Using VASP 6.6.1 with PBEsol, we calculated the Debye temperature, elastic constant C12, elastic constant C44 and Poisson's ratio of 16 crystals of space group R3m, and the results are collected in the table.

```
crystal      elastic Debye temperature (K)  C12 (GPa)  C44 (GPa)  Poisson's ratio
CsGeBr3                                165          9         13             0.21
CsBrO3                                 190         12         10             0.26
BaAsH                                  220         21         25             0.27
GeSe                                   287         25         42             0.22
Mg2BeCd2Te5                            180         31         12             0.35
AlIn3Sb3P                              228         33         20             0.29
In4SbAs2P                              228         39         22             0.30
Ga2AsP                                 378         45         42             0.24
In2PN                                  288         63         28             0.34
MgCdO2                                 333         79         23             0.38
CdGeN2                                 370         92         43             0.34
Zn3CdO4                                308        103         18             0.40
MgZnO2                                 465        104         36             0.35
Ti2Si3C5                               695        115         35             0.33
ZrNbC                                  333        116         19             0.38
Mg3Al2O6                               634        150         52             0.35
```

Values of Poisson's ratio range from 0.21 for CsGeBr3 up to 0.40 for Zn3CdO4. Across the table, Poisson's ratio mostly increases along with elastic constant C12, so a higher elastic constant C12 tends to mean a higher Poisson's ratio.

For Ti2Si3C5 (elastic constant C12 115 GPa, Poisson's ratio 0.33) and Mg2BeCd2Te5 (elastic constant C12 31 GPa, Poisson's ratio 0.35), the tendency fails: the higher elastic constant C12 belongs to Ti2Si3C5, yet its Poisson's ratio is lower. The comparison of Mg3Al2O6 with Zn3CdO4 runs against the tendency too: elastic constant C12 is 150 GPa for Mg3Al2O6 and 103 GPa for Zn3CdO4, so Mg3Al2O6 has the higher elastic constant C12, but Poisson's ratio is 0.35 for Mg3Al2O6 and 0.40 for Zn3CdO4, which makes it lower for Mg3Al2O6. Averaged over the 4 crystals that contain cadmium, the Poisson's ratio is 0.37. For the rest, it is 0.29.